### Crystals of space group C2/m that contain oxygen: lattice parameter c and volume per atom

The table below gives calculated lattice parameter c and volume per atom for 7 crystals of space group C2/m that contain oxygen, obtained with RPBE as implemented in SIESTA. The column giving mean atomic mass is obtained from each formula and is not an outcome of the calculations.

```
crystal	c (Å)	mean atomic mass (u)	volume per atom (Å³)
Ba2LaNbO6	6.25	60	16.969
HfTiO4	7.86	48	13.249
LiCo2CuO4	5.06	32	10.251
AlGaO3	5.80	29	10.655
Mg3ZnO4	5.31	25	10.174
ScAlO3	5.91	24	11.719
Li2CO3	5.56	12	9.785
```

The values of lattice parameter c span from 5.06 Å (LiCo2CuO4) up to 7.86 Å (HfTiO4). As a rule, though not without exception, a larger lattice parameter c is accompanied by a larger volume per atom in this set. One counter-example is Li2CO3, whose lattice parameter c of 5.56 Å is larger than the 5.06 Å of LiCo2CuO4. Even so, its volume per atom is smaller, at 9.785 Å³ compared with 10.251 Å³.